Calculated elastic constant C12 and effective electron mass for crystals of three elements

This entry collects elastic constant C12 and effective electron mass for 7 crystals of three elements. None of the values is measured: I calculated all of them in VASP with rev-vdW-DF2.

| crystal | structure | C12 (GPa) | electron mass (mₑ) |
|---|---|---|---|
| In2SeS | R3m | 21.6 | 0.10 |
| Cd3H4O5 | P-3m1 | 58.0 | 0.25 |
| SnPbO2 | P4mm | 75.4 | 0.29 |
| SiSnC2 | P-6m2 | 171.5 | 0.32 |
| SnPbI4 | R-3m | 9.6 | 0.33 |
| B3AsN2 | R32 | 46.8 | 0.89 |
| ScPtSb | half-Heusler | 88.7 | 1.15 |

The effective electron mass does not follow the elastic constant C12 in any clear way here. No crystal here exceeds the elastic constant C12 of SiSnC2, which is 171.5 GPa, and none falls below that of SnPbI4, which is 9.6 GPa.